### Volume per atom and band gap of crystals of space group I-42m

Each row of the table is one of 9 crystals of space group I-42m, and the columns give the volume per atom and band gap. These values were obtained by calculation with LDA in Quantum ESPRESSO.

```
crystal	volume per atom (Å³)	band gap (eV)
InCd2AuSe4	26.7	0.0
Cu2HgSiS4	18.2	0.5
Zn2AlAgS4	19.3	1.8
Cu2HgSiSe4	21.4	0.0
Rb3TaO8	15.3	3.4
K2AlInTe4	30.5	1.1
Pt4Te3S	23.6	0.0
Cu2HgSiTe4	26.7	0.0
KLaZr2O6	13.3	3.8
```

If we take only the crystals that contain silicon, there are 3 of them, and their mean band gap is 0.2 eV. The remaining ones come to 1.7 eV. As a rough rule, crystals with a larger band gap tend to have a smaller volume per atom. Not every pair follows this rule. K2AlInTe4 has a larger band gap than Cu2HgSiSe4 (1.1 eV against 0.0 eV), yet its volume per atom is larger: 30.5 Å³ against 21.4 Å³.